Mercury-doped crystals that contain antimony and their substitution energy and distance to the site's neighbours

Below, 8 mercury-doped crystals that contain antimony are listed together with their substitution energy and distance to the site's neighbours. All values were obtained from calculations with MACE-MPA-0 in MACE 0.3.16.

\begin{tabular}{lrrrr}
\hline
crystal & crystal structure & defect & substitution energy (eV) & mean distance to neighbours (Å) \\
\hline
Ga4B2SbP5 & P3m1 & Hg-doped, cell of 48 atoms & 1.957 & 2.465 \\
Ga2SbAs & R3m & Hg-doped, cell of 28 atoms & 0.696 & 2.725 \\
BeAuSb & P6\_3mc & Hg-doped, cell of 24 atoms & 0.913 & 2.753 \\
GaIn2SbAs2 & P3m1 & Hg-doped, cell of 36 atoms & 0.418 & 2.772 \\
AlGaIn2Sb3As & Cm & Hg-doped, cell of 32 atoms & 0.527 & 2.774 \\
Al5InSb6 & C222 & Hg-doped, cell of 24 atoms & 0.635 & 2.817 \\
InSb & zinc blende & Hg-doped, cell of 32 atoms & 0.435 & 2.838 \\
Ba2ZnSb2 & Ibam & Hg-doped, cell of 30 atoms & 0.363 & 2.952 \\
\hline
\end{tabular}

In most cases, the distance to the site's neighbours is smaller where the substitution energy is higher. The tendency is not followed by Hg-doped Al5InSb6 and Hg-doped GaIn2SbAs2. Although the substitution energy of Hg-doped Al5InSb6 is higher (0.635 eV against 0.418 eV), its distance to the site's neighbours is larger than that of Hg-doped GaIn2SbAs2 (2.817 Å against 2.772 Å). For the 4 crystals that contain gallium, the mean distance to the site's neighbours amounts to 2.684 Å. For all others it is 2.840 Å. The largest distance to the site's neighbours in the table is found for Hg-doped Ba2ZnSb2 (2.952 Å), the smallest for Hg-doped Ga4B2SbP5 (2.465 Å).

The energies listed are for neutral defects, the atoms being exchanged with the pure elements.